For 11 iron-doped crystals that contain ruthenium, the change in volume per atom and substitution energy below were calculated with PET-OMat-S using UPET 0.3.1.

```
crystal     crystal structure                      defect  change in volume (%)  substitution energy (eV)
AlNiCuRu                F-43m  Fe-doped, cell of 32 atoms                  0.19                     -0.24
Al6Co5Ru               P4/mmm  Fe-doped, cell of 24 atoms                  0.08                      0.48
Pd3Ru3Re2                C2/m  Fe-doped, cell of 32 atoms                 -0.39                      0.10
RuSi                    P2_13  Fe-doped, cell of 64 atoms                 -0.48                      0.38
RuMo                  WC type  Fe-doped, cell of 36 atoms                 -0.55                      0.43
LaRuSi                 P4/nmm  Fe-doped, cell of 24 atoms                 -0.83                      0.73
Al4CoPtRu2             P4/mmm  Fe-doped, cell of 32 atoms                 -0.88                      0.74
Ru2B3                P6_3/mmc  Fe-doped, cell of 40 atoms                 -0.97                      0.44
RuTe2                    Pnnm  Fe-doped, cell of 24 atoms                 -1.06                      0.53
Hf3Ru2                 P6_3/m  Fe-doped, cell of 30 atoms                 -1.18                     -0.23
RuB2                     Pmmn  Fe-doped, cell of 24 atoms                 -1.85                      0.17
```

Fe-doped Al4CoPtRu2 has the highest substitution energy in the table (0.74 eV), Fe-doped AlNiCuRu the lowest substitution energy (-0.24 eV). Knowing the substitution energy says little here about the change in volume per atom. All defects are neutral. Their energies are for atoms exchanged with the pure elements.